# Formation energy and density of crystals that contain selenium

For 12 crystals that contain selenium, the formation energy and density were calculated at the SevenNet-0 level using SevenNet 0.13.0. The results are collected in the following table.

| crystal | structure | formation energy (eV/atom) | density (g/cm³) |
|---|---|---|---|
| Hg2SeS | R-3m | 0.005 | 9.1 |
| Cu2TeSe | P-6m2 | -0.037 | 7.4 |
| AgTe2Se | I4/mmm | -0.053 | 6.8 |
| GaTlSe2 | I4/mcm | -0.578 | 6.5 |
| Cd2Hg2Te3Se | Pmm2 | -0.346 | 6.4 |
| MgZn3Se4 | Pm-3m | -0.609 | 5.6 |
| GaInSe2 | I222 | -0.443 | 5.3 |
| Be3HgSe2S2 | P3m1 | -0.618 | 5.0 |
| Y2TeSe2 | I-4m2 | -1.535 | 4.5 |
| Al2SeO2 | I4/mmm | -1.934 | 4.4 |
| Cu2SeSO8 | Amm2 | -0.814 | 4.2 |
| Li8SeS3O16 | P1 | -1.821 | 2.3 |

At one end of the formation energy range stands Hg2SeS with 0.005 eV/atom. At the other end stands Al2SeO2 with -1.934 eV/atom. As a rule, though not without exception, a crystal with a higher density also has a higher formation energy. An exception: GaTlSe2 has a higher density than Cd2Hg2Te3Se (6.5 g/cm³ and 6.4 g/cm³), but the formation energy of GaTlSe2, -0.578 eV/atom, is lower than that of Cd2Hg2Te3Se, -0.346 eV/atom. Of the crystals in the table, 3 contain oxygen. Their mean formation energy is -1.523 eV/atom, against -0.468 eV/atom for the others.